The following table gives calculated density of states near the Fermi level, mean nearest-neighbour distance and work function for 11 films that contain gallium. The calculations used r2SCAN and were carried out with the unnamed code.

| crystal | crystal structure | film | DOS within 0.2 eV of the Fermi level (states/eV per atom) | mean nearest-neighbour distance (Å) | work function (eV) |
|---|---|---|---|---|---|
| La2GaIn(110) | P4/mmm | 8.0 Å | 1.02 | 3.2480 | 3.4 |
| Sr5Al3Ga2Ge5(11-20) | – | 11 Å, Ga at the surface | 0.39 | 2.7665 | 3.8 |
| Li2Ga4PtRh(10-10) | R-3m | 3.8 Å | 0.48 | 2.5223 | 3.8 |
| Hf2GaCd(110) | – | 9 Å, Ga at the surface | 0.75 | 2.9577 | 3.9 |
| Ta18Al19Ga2(10-11) | – | 13 Å, Ga at the surface | 0.57 | 2.6332 | 4.0 |
| Ti4GaTl(10-10) | – | 8 Å, Tl at the surface | 1.08 | 2.5786 | 4.2 |
| TiGa3(111) | Cu3Au type | 11.4 Å | 0.29 | 2.7029 | 4.3 |
| ZnGaAu(10-10) | P-62m | 6.3 Å | 0.39 | 2.6003 | 4.5 |
| ZnGaCuIr(100) | – | 10 Å, Cu at the surface | 0.31 | 2.5392 | 4.5 |
| GaPt(001) | P2_13 | 7.5 Å | 0.29 | 2.5375 | 4.7 |
| GaInP2(11-20) | R-3m | 7.5 Å | 0.20 | 2.4192 | 4.9 |

- In general, a larger work function is accompanied by a lower density of states near the Fermi level, with some exceptions.
- Ti4GaTl(10-10) and Sr5Al3Ga2Ge5(11-20) run against the tendency: with a work function of 4.2 eV against 3.8 eV, Ti4GaTl(10-10) has the larger work function, whereas its density of states near the Fermi level, 1.08 states/eV per atom against 0.39 states/eV per atom, is higher.
- Of the crystals listed, Ti4GaTl(10-10) has the highest density of states near the Fermi level (1.08 states/eV per atom) and GaInP2(11-20) the lowest (0.20 states/eV per atom).